8 crystals that contain magnesium. Columns: band gap and mean nearest-neighbour distance. Values calculated with PBEsol, run in VASP. Note on mean atomic mass: derived from the formula only.

| crystal | structure | band gap (eV) | mean atomic mass (u) | mean nearest-neighbour distance (Å) |
|---|---|---|---|---|
| MgCd2Se3 | Immm | 0.00 | 81 | 2.77 |
| LiMgPdSb | F-43m | 0.00 | 65 | 2.80 |
| MgZnSi2S6 | P1 | 2.53 | 34 | 2.15 |
| MgAg6P4 | P-6m2 | 0.00 | 72 | 2.62 |
| KYMgH6 | P3m1 | 1.72 | 18 | 2.02 |
| LiMgAs | Pnma | 1.26 | 35 | 2.64 |
| Na4Mg2SeS3 | Fmm2 | 2.56 | 32 | 2.64 |
| Mg2Pb3As3 | P4mm | 0.00 | 112 | 2.92 |

Crystals with a larger band gap mostly have a lower mean atomic mass. MgZnSi2S6 vs KYMgH6: the band gap of MgZnSi2S6 is larger (2.53 eV vs 1.72 eV), its mean atomic mass higher (34 u vs 18 u). Contrary to the trend. Band gaps calculated with PBEsol are usually smaller than measured ones.